A table of crystals with the rock-salt structure with lattice parameter a and density

Here are 11 crystals with the rock-salt structure. We calculated their lattice parameter a and density with SevenNet-0, using SevenNet 0.13.0. Everything is calculated except the mean atomic mass. That one you read off the formula.

| crystal | a (Å) | density (g/cm³) | mean atomic mass (u) |
|---|---|---|---|
| NaH | 4.8231 | 1.4 | 12 |
| SnO | 5.1086 | 6.7 | 67 |
| SiSn | 5.6521 | 5.4 | 73 |
| KH | 5.6844 | 1.5 | 20 |
| AlSb | 5.7505 | 5.2 | 74 |
| GaSb | 5.7948 | 6.5 | 96 |
| InSb | 6.1343 | 6.8 | 118 |
| SrSe | 6.3025 | 4.4 | 83 |
| HoBi | 6.3181 | 9.8 | 187 |
| CeSb | 6.3731 | 6.7 | 131 |
| BaTe | 7.0757 | 5.0 | 132 |

For the lattice parameter a, the two ends are BaTe at 7.0757 Å and NaH at 4.8231 Å. Now compare the lattice parameter a with the mean atomic mass. A larger lattice parameter a mostly comes with a higher mean atomic mass. The trend isn't perfect. Compare KH with SnO. Lattice parameter a: 5.6844 Å and 5.1086 Å. Mean atomic mass: 20 u and 67 u. So KH has the larger lattice parameter a, but its mean atomic mass is lower. Compare SrSe and HoBi. The lattice parameter a is almost the same, 6.3025 Å and 6.3181 Å. The mean atomic mass isn't: 83 u against 187 u.